We calculated work function and density of states near the Fermi level for 8 films that contain nickel with PBE+D2 in Quantum ESPRESSO 7.5, and the results are collected in the table below. All structures used here come from an earlier relaxation with PBEsol.

```
crystal,crystal structure,film,work function (eV),DOS within 0.2 eV of the Fermi level (states/eV per atom)
NiSi(100),Pnma,12.8 Å,4.82,0.428
Al4Ni(110),I4/m,17.3 Å,4.36,0.478
Ni3TeSe2(11-20),–,"10 Å, Te at the surface",4.52,0.519
NiSe(11-20),–,"10 Å, Se at the surface",4.93,0.521
NiTe(10-10),–,"14 Å, Te at the surface",4.60,0.614
Ni4Te3Se(10-10),–,"14 Å, Se at the surface",4.99,0.632
Mn3Ni3Sn2(0001),–,"8 Å, Ni at the surface",4.58,0.756
GaNi3(111),Cu3Au type,8.1 Å,4.80,1.003
```

Ni4Te3Se(10-10) comes out on top for work function with 4.99 eV, while Al4Ni(110) sits at the bottom with 4.36 eV. There is no obvious pattern connecting density of states near the Fermi level with work function in the table.